For 10 crystals that contain phosphorus, I calculated the mean nearest-neighbour distance and density with CHGNet 0.3.0, using the chgnet package. The values are collected below. The mean atomic mass follows from the formula alone and was not calculated.

```
crystal               mean nearest-neighbour distance (Å)  mean atomic mass (u)  density (g/cm³)
LiFeP2O7 (P2_1)                                      1.62                  21.5            2.906
B5As2P2N (R3m)                                       1.87                  28.0            4.037
AlBP2 (Pm)                                           2.08                  24.9            2.634
MgBe2P2 (P-3m1)                                      2.30                  20.9            2.404
GaAlP2 (R3m)                                         2.38                  39.7            3.151
Ga3AsP2 (P3m1)                                       2.38                  57.7            4.435
Fe2BiP (P-6m2)                                       2.44                  87.9            9.024
ScNiP (half-Heusler)                                 2.46                  44.9            4.870
Al6Sb3As2P (Cm)                                      2.48                  59.0            3.812
TaNb3AsP3 (Cm)                                       2.55                  78.4            7.883
```

On the whole, the mean atomic mass follows the mean nearest-neighbour distance: where the mean nearest-neighbour distance is larger, the mean atomic mass is usually higher too. One departure from the trend: MgBe2P2 has a larger mean nearest-neighbour distance than B5As2P2N (2.30 Å versus 1.87 Å), while its mean atomic mass is lower (20.9 u versus 28.0 u). The same departure from the tendency appears for Al6Sb3As2P and Fe2BiP. Although Al6Sb3As2P has the larger mean nearest-neighbour distance of the two (2.48 Å versus 2.44 Å), its mean atomic mass is lower: 59.0 u against 87.9 u. The largest mean nearest-neighbour distance in the table belongs to TaNb3AsP3 (2.55 Å), and the smallest to LiFeP2O7 (1.62 Å).

Calculations of this kind do not establish whether all of these crystals can actually be made, and some of them exist only on paper.